The volume per atom, band gap on the k-point mesh and maximum atomic spin moment of 6 crystals of four elements were calculated with VASP 6.6.1 at the PBE+U level and are collected in the table. Gaps under 0.1 eV are given as zero.

```
crystal     structure  volume per atom (Å³)  gap on the k-point mesh (eV)  max. spin moment of an atom (μB)
MnCoP2O8       P2_1/m                  11.8                          0.72                              3.85
NaHfCrO4       Pmc2_1                  11.6                          2.85                              2.96
BaYCrO4          Pnma                  13.8                          2.06                              2.86
K3NaCo2F8       P-3m1                  17.5                          3.35                              2.74
Cs2K4Co2O5   P4_2/mnm                  21.7                          1.77                              2.51
CsVSe2O6           Cc                  18.9                          1.94                              1.89
```

Of these crystals, Cs2K4Co2O5 has the largest volume per atom, at 21.7 Å³, whilst NaHfCrO4 has the smallest volume per atom, at 11.6 Å³. In most cases a crystal with a larger volume per atom has a smaller maximum atomic spin moment. Compare MnCoP2O8 and NaHfCrO4: 11.8 Å³ against 11.6 Å³ for the volume per atom, but 3.85 μB against 2.96 μB for the maximum atomic spin moment, so the maximum atomic spin moment of MnCoP2O8 is larger despite its larger volume per atom. MnCoP2O8 and NaHfCrO4 have nearly the same volume per atom (11.8 Å³ and 11.6 Å³) but clearly different maximum atomic spin moments (3.85 μB and 2.96 μB).